Computed volume per atom, band gap and density for selected crystals that contain tungsten

The values in the table were not taken from experiment but calculated with HSE06+D3 in VASP: they gave the volume per atom, band gap and density of 11 crystals that contain tungsten. We obtained the mean atomic mass from the formula of each crystal, not from the calculations.

```
crystal          volume per atom (Å³)  mean atomic mass (u)  band gap (eV)  density (g/cm³)
WSe2 (P6_3/mmc)                20.218                 113.9            1.5              9.4
WSeS (Imm2)                    19.110                  98.3            1.6              8.5
WMoSe4 (P-6m2)                 20.233                  99.3            1.5              8.1
WMoSe4 (Pm)                    20.253                  99.3            1.5              8.1
WMoSe4 (Amm2)                  20.256                  99.3            1.5              8.1
WS2 (P6_3/mmc)                 17.946                  82.7            1.7              7.6
WS2 (R3m)                      18.007                  82.7            1.7              7.6
WMoS4 (Cm)                     17.836                  68.0            1.6              6.3
HfW2O8 (P-3m1)                 16.670                  61.3            5.3              6.1
ZrW2O8 (P-3m1)                 16.838                  53.4            5.0              5.3
ZrWMoO8 (P3m1)                 16.655                  45.4            4.8              4.5
```

- The table showed a tendency for the mean atomic mass to be higher in crystals whose volume per atom was larger.
- This did not hold for WMoSe4 (Pm) and WSe2. Although the volume per atom was larger for WMoSe4 (Pm) (20.253 Å³) than for WSe2 (20.218 Å³), the mean atomic mass of WMoSe4 (Pm) (99.3 u) was lower than that of WSe2 (113.9 u).
- Taking only the 5 crystals that contain selenium, we obtained a mean volume per atom of 20.014 Å³, compared with 17.325 Å³ for all others.